Calculated electron affinity, ionisation energy and minimum direct gap for films that contain tin

The table below lists the electron affinity, ionisation energy and minimum direct gap of 8 films that contain tin. All values were calculated with r2SCAN in VASP. All structures were first relaxed with PBEsol. Only then were the listed properties calculated, with a different method.

| crystal | crystal structure | film | electron affinity (eV) | ionisation energy (eV) | minimum direct gap (eV) |
|---|---|---|---|---|---|
| Cs2SnBrCl5(100) | I4mm | 11.1 Å | 4.5 | 7.328 | 2.87 |
| SnO2(100) | rutile | 7.1 Å | 6.2 | 8.325 | 2.35 |
| GeSnO4(001) | P-42_1m | 6.1 Å | 6.4 | 8.285 | 1.96 |
| NaSnN(11-20) | P6_3mc | 5.0 Å | 2.1 | 3.022 | 1.11 |
| Cs2SnI6(111) | Fm-3m | 6.7 Å | 5.1 | 5.938 | 0.89 |
| SnSeS(110) | I4_1md | 10.6 Å | 5.2 | 6.006 | 0.81 |
| Si2Sn(010) | Imm2 | 12.3 Å, H-capped | 3.8 | 4.599 | 0.79 |
| SnPbTe2(110) | – | 10 Å, Sn at the surface | 3.7 | 4.048 | 0.33 |

Of the crystals listed, Cs2SnBrCl5(100) has the largest minimum direct gap, at 2.87 eV, and SnPbTe2(110) has the smallest minimum direct gap, at 0.33 eV. Broadly, the minimum direct gap follows the ionisation energy: a higher ionisation energy mostly goes with a larger minimum direct gap. SnSeS(110) and NaSnN(11-20) show an exception. The ionisation energy is higher for SnSeS(110) (6.006 eV, against 3.022 eV for NaSnN(11-20)), yet the minimum direct gap of SnSeS(110) is smaller: 0.81 eV against 1.11 eV.